Below are work function and density of states near the Fermi level for 16 films with (001) faces. All values come from PBE calculations run in GPAW 26.7.0. Structure relaxation had been done beforehand with PBEsol.

```
crystal,crystal structure,film,work function (eV),DOS within 0.2 eV of the Fermi level (states/eV per atom)
ZrTiSi4(001),–,"8 Å, Zr at the surface",3.41,0.6
Nb3Zn2(001),–,"8 Å, Zn at the surface",4.42,1.0
PtAs2(001),–,"11 Å, As at the surface",4.63,0.4
Li2AgSn2(001),I4_1/amd,5.0 Å,3.28,0.6
AuO2(001),I4_1/amd,9.5 Å,5.73,1.0
PdSn(001),Pnma,9.4 Å,4.21,0.5
TiB(001),Pnma,9.1 Å,3.68,0.7
Fe(001),bcc,11.2 Å,3.96,1.3
IrTe2(001),C2/m,8.8 Å,4.46,0.3
CaSi(001),–,"8 Å, Ca at the surface",3.39,0.5
IrSi(001),Pnma,12.6 Å,4.80,0.4
TiSi2(001),–,"8 Å, Ti at the surface",3.71,0.8
ScSe(001),rock salt,10.8 Å,3.22,0.6
MoSi2(001),I4/mmm,15.6 Å,4.46,0.3
IrO2(001),Pa-3,9.7 Å,5.50,0.7
AlAs(001),–,"8 Å, Al at the surface",4.71,0.5
```

No consistent trend connects the work functions to the densities of states near the Fermi level in this set.